# Calculated volume per atom and band gap of crystals of space group R-3m that contain sulfur

The table below lists the calculated volume per atom and band gap of 11 crystals of space group R-3m that contain sulfur. All values were obtained with PBE in GPAW.

```
crystal	volume per atom (Å³)	band gap (eV)
Rb2Al2SO3	20.6	3.07
CaTi4S8	21.3	0.00
LiBiS2	21.7	1.38
Cd2SeS	22.1	0.00
BeAu4S6	23.8	0.00
WSn3S8	24.2	0.00
HfSn3S8	24.2	0.73
ZrSn3S8	24.3	0.66
YTlS2	26.4	1.48
RbBiS2	29.5	1.32
CsLaS2	33.1	2.51
```

Within this table, the volume per atom and the band gap show no clear relation to each other. Among these crystals, CsLaS2 has the largest volume per atom at 33.1 Å³, while Rb2Al2SO3 has the smallest at 20.6 Å³.

Band gaps calculated with PBE are usually smaller than measured ones.